The table holds Fermi velocities for 16 crystals with the rock-salt structure. The values come from r2SCAN calculations run in GPAW. The crystal structures were relaxed beforehand with PBEsol. Unlike the other columns, the mean atomic mass needs no calculation beyond the formula.

| crystal | mean Fermi velocity (×10⁵ m/s) | mean atomic mass (u) |
|---|---|---|
| CuTe | 9.997 | 95.57 |
| MoN | 6.006 | 54.98 |
| CuO | 4.737 | 39.77 |
| ZrAs | 7.673 | 83.07 |
| FeSi | 4.585 | 41.97 |
| YS | 9.265 | 60.48 |
| HgO | 3.192 | 108.29 |
| ZrN | 10.652 | 52.62 |
| GeC | 7.159 | 42.32 |
| GaP | 8.153 | 50.35 |
| CoSi | 5.229 | 43.51 |
| NbC | 8.575 | 52.46 |
| CeTe | 0.993 | 133.86 |
| NiSi | 8.403 | 43.39 |
| MnO | 2.985 | 35.47 |
| SnP | 14.342 | 74.84 |

Of all entries, SnP has the highest Fermi velocity, at 14.342 ×10⁵ m/s, and CeTe the lowest, at 0.993 ×10⁵ m/s. Sorting by mean atomic mass gives no recognisable order in Fermi velocity. The 3 crystals that contain oxygen have a mean Fermi velocity of 3.638 ×10⁵ m/s, the others one of 7.772 ×10⁵ m/s.